**Poisson's ratio, transverse speed of sound and Young's modulus of crystals of four elements**

Calculated Poisson's ratio, transverse speed of sound and Young's modulus for 14 crystals of four elements follow. Method: PET-OMAD-S, program: UPET. Mean atomic mass is not a calculated result. It follows from the formula.

```
crystal       structure  Poisson's ratio  mean atomic mass (u)  transverse speed of sound (km/s)  Young's modulus (GPa)
K2Ca2SbAs          P4mm           0.2863                  59.2                               1.9                  25.76
Cd2HgTeS2          P3m1           0.3777                 102.9                               1.5                  37.51
NaLiN2O6            R-3           0.2798                  15.4                               2.8                  46.17
In3Ag3Te5Se          Cm           0.3323                 115.4                               1.7                  57.40
Al3Ga2In2Sb7      I-4m2           0.2755                  93.0                               2.2                  62.33
ZnCu2SiSe4        I-42m           0.3207                  67.1                               2.3                  76.46
Zr2TiNbSi8         Amm2           0.2203                  45.7                               4.3                 228.06
Mg2SiGeN4            Pc           0.2604                  25.7                               4.9                 232.55
Ti3Ta3Si2B        P-62m           0.2663                  83.7                               3.2                 240.08
YSc2AlN4           Cmme           0.2025                  32.7                               5.5                 344.97
Zr3Hf3Al6C10       P3m1           0.1988                  49.6                               4.6                 353.85
HfTiNbN3           P3m1           0.2798                  60.2                               3.8                 364.02
Nb2VCN2            I4mm           0.2732                  46.1                               4.5                 387.61
TiTa2W2C5          C2/m           0.2817                  83.8                               3.5                 405.58
```

The highest transverse speed of sound in the table belongs to YSc2AlN4 (5.5 km/s), the lowest to Cd2HgTeS2 (1.5 km/s). Transverse speed of sound and Poisson's ratio tend to move in opposite directions: where transverse speed of sound is higher, Poisson's ratio is usually lower.

The tendency does not hold for TiTa2W2C5 and Al3Ga2In2Sb7. Despite a higher transverse speed of sound (3.5 km/s against 2.2 km/s), TiTa2W2C5 has a higher Poisson's ratio, 0.2817 against 0.2755. The 5 crystals that contain nitrogen have a mean transverse speed of sound of 4.3 km/s. The others average 2.8 km/s.